**Crystals of three elements: calculated volume per atom and density**

The table below lists the volume per atom and density of 16 crystals of three elements, calculated with PBEsol in the unnamed code.

<table>
<tr><th>crystal</th><th>structure</th><th>volume per atom (Å³)</th><th>density (g/cm³)</th></tr>
<tr><td>YH2F</td><td>P6/mmm</td><td>13.615</td><td>3.4</td></tr>
<tr><td>Ge4Se3S</td><td>Pmmm</td><td>20.898</td><td>5.6</td></tr>
<tr><td>In4Ni7Au</td><td>P2/m</td><td>13.853</td><td>10.7</td></tr>
<tr><td>Zn2HgS3</td><td>I2_12_12_1</td><td>18.904</td><td>6.3</td></tr>
<tr><td>ZrHfS4</td><td>P4/mmm</td><td>19.587</td><td>5.6</td></tr>
<tr><td>Ga2SbP</td><td>Pm</td><td>23.961</td><td>5.1</td></tr>
<tr><td>Pd3PtSi8</td><td>C2/m</td><td>15.600</td><td>6.6</td></tr>
<tr><td>Hf2SnO6</td><td>C2</td><td>23.207</td><td>4.5</td></tr>
<tr><td>Cd2PCl</td><td>R3m</td><td>27.203</td><td>4.4</td></tr>
<tr><td>ZnFeSb2</td><td>P-3m1</td><td>18.926</td><td>8.0</td></tr>
<tr><td>CaCd3O4</td><td>Pm-3m</td><td>13.025</td><td>7.0</td></tr>
<tr><td>Ta2AlRu</td><td>I4/mmm</td><td>15.751</td><td>12.9</td></tr>
<tr><td>HfGeO4</td><td>P-3m1</td><td>25.128</td><td>3.5</td></tr>
<tr><td>LaTiGe2</td><td>Cmcm</td><td>21.006</td><td>6.6</td></tr>
<tr><td>Sc3AlC</td><td>Pm-3m</td><td>17.830</td><td>3.2</td></tr>
<tr><td>Sc3AlN4</td><td>Amm2</td><td>13.646</td><td>3.3</td></tr>
</table>

Across the table, the density does not follow the volume per atom in any obvious way. The density of a crystal is its mean atomic mass divided by its volume per atom. With the mass in u and the volume in Å³, multiplying by 1.6605 gives the density in g/cm³.